Here we have 11 crystals that contain scandium, and the table gives their band gaps as we calculate them with PBEsol in FLEUR MaX-R8.1. We don't relax the structures in these runs. That step uses PBE, a different method, and happens first. The formula alone fixes the mean atomic mass, so that column needs no calculation.

```
crystal              band gap (eV)  mean atomic mass (u)
Sc2BiN3 (Immm)                0.46                  56.8
ScAlInN3 (P-3m1)              0.92                  38.1
Sc3GaGe (Pm-3m)               0.00                  55.4
ScAl2 (cubic Laves)           0.00                  33.0
ScAg2 (I4/mmm)                0.00                  86.9
Sc3AlN4 (R-3m)                0.18                  27.2
Sc3InN4 (Cmmm)                0.73                  38.2
Sc4GaInN6 (Pmmm)              0.94                  37.4
Y6ScInN8 (R-3m)               0.37                  50.3
ScN (rock salt)               0.00                  29.5
Sc4Al2CuIr (R-3m)             0.00                  61.2
```

In this table, band gap and mean atomic mass don't track each other in any clear way.